Each row is one of 12 crystals that contain silicon. The minimum optical phonon frequency, maximum zone-centre phonon frequency without LO shift and mean nearest-neighbour distance come from calculations with PET-OMat-S. The program was UPET 0.3.1.

```
crystal        structure  min. optical phonon at Γ (cm⁻¹)  max. phonon at Γ, no LO shift (cm⁻¹)  mean nearest-neighbour distance (Å)
Si8GeC7               Pm                              118                                844.52                               1.9201
Si7Ge                R3m                               79                                497.22                               2.3707
TiNi2PtSi8          Cmmm                             -100                                364.95                               2.3883
Si4Sn                R3m                               47                                474.42                               2.4091
Hf3NiSi4              Pm                               88                                417.33                               2.4839
Zr2VIr3Si3          Amm2                               57                                409.07                               2.5309
La2FeCoSi2         P-4m2                               98                                374.44                               2.5673
LaRu2Si2          I4/mmm                              117                                381.72                               2.5686
TiTa3Si4           Pm-3m                              -87                                372.98                               2.5703
Pd2Pt2SiGe         P-6m2                             -109                                264.72                               2.5745
AlInSi      half-Heusler                              136                                161.43                               2.8115
Cs2BaSi4            Ima2                              -34                                482.82                               2.8869
```

- Of all the crystals here, AlInSi has the highest minimum optical phonon frequency: 136 cm⁻¹. At the other end sits Pd2Pt2SiGe, with -109 cm⁻¹.
- These crystals show no clear relation between maximum zone-centre phonon frequency without LO shift and minimum optical phonon frequency.
- Compare La2FeCoSi2 and TiTa3Si4. The maximum zone-centre phonon frequency without LO shift is nearly equal, 374.44 cm⁻¹ against 372.98 cm⁻¹, but the minimum optical phonon frequency is not: 98 cm⁻¹ for La2FeCoSi2, -87 cm⁻¹ for TiTa3Si4.

Look for negative frequencies first. Each one is an imaginary frequency, and even one is enough to show that the structure is unstable in this form.